# Outward shift of the neighbours and maximum shift of a host atom of silicon vacancies

Below are the outward shift of the neighbours and maximum shift of a host atom of 13 silicon vacancies. The values are results of GFN1-xTB calculations carried out with tblite.

| crystal | crystal structure | defect | mean outward shift of neighbours (Å) | max. shift of a host atom (Å) |
|---|---|---|---|---|
| SiGe3Sn4 | P3m1 | Si vacancy, cell of 31 atoms | -0.44 | 1.56 |
| Si4Ge4SnC | Cm | Si vacancy (site 4 of 4), cell of 29 atoms | -0.57 | 1.93 |
| Si3Ge5 | P3m1 | Si vacancy (site 3 of 3), cell of 31 atoms | -0.08 | 0.12 |
| Si5Sn3 | R3m | Si vacancy (site 3 of 5), cell of 31 atoms | 0.44 | 0.83 |
| Si3GeSn2 | P3m1 | Si vacancy (next to 3 Ge and 1 Si), cell of 23 atoms | -0.48 | 1.54 |
| Si7SnC8 | Pm | Si vacancy (site 4 of 7), cell of 31 atoms | 0.25 | 0.35 |
| Si3Sn | R3m | Si vacancy (next to 3 Si and 1 Sn), cell of 27 atoms | -0.46 | 1.93 |
| Si7Sn | Pm | Si vacancy (site 5 of 14), cell of 31 atoms | -0.45 | 2.14 |
| Si3Ge | R3m | Si vacancy (next to 4 Si), +1.5% biaxial strain in the (0001) plane, cell of 27 atoms | -0.62 | 2.54 |
| Si4Ge7Sn | P3m1 | Si vacancy (site 3 of 4), cell of 47 atoms | -0.49 | 1.75 |
| Si3Sn2 | R3m | Si vacancy (site 1 of 6), cell of 29 atoms | -0.44 | 1.65 |
| Si4GeSn5 | R3m | Si vacancy (next to 3 Ge and 1 Sn), cell of 29 atoms | -0.44 | 1.71 |
| Si5Ge6Sn | Cm | Si vacancy (site 2 of 5), cell of 35 atoms | -0.09 | 0.14 |

There is a tendency for the outward shift of the neighbours to be smaller in crystals whose maximum shift of a host atom is larger. The Si vacancy in Si7Sn has a larger maximum shift of a host atom than the Si vacancy in Si4Ge7Sn (2.14 Å against 1.75 Å), but its outward shift of the neighbours is larger (-0.45 Å against -0.49 Å).